Crystals that contain cobalt: Young's modulus, elastic constant C44 and elastic constant C33

Below are EAM results for 6 crystals that contain cobalt. The calculations were run in LAMMPS 22 Jul 2025 and give the Young's modulus, elastic constant C44 and elastic constant C33 of each crystal.

```
crystal,Young's modulus (GPa),C44 (GPa),C33 (GPa)
Fe4Co3 (R-3m),104.3,35,258
Co6NiAg (P-6m2),147.6,54,297
CoNi2Pt2 (R3m),159.6,55,293
FeCoNi2 (P4/mmm),168.4,110,197
FeCo2Pt3 (P4/mmm),173.1,95,244
Co3Ni3Cu2 (P4mm),189.5,109,220
```

Of all crystals listed, Co3Ni3Cu2 has the highest Young's modulus (189.5 GPa). Fe4Co3 has the lowest Young's modulus (104.3 GPa). There is a tendency for Young's modulus and elastic constant C44 to move in the same direction. Crystals with a higher Young's modulus mostly show a higher elastic constant C44. FeCo2Pt3 and FeCoNi2 run against this trend. FeCo2Pt3 has the higher Young's modulus (173.1 GPa against 168.4 GPa). Yet its elastic constant C44 is lower, at 95 GPa against 110 GPa.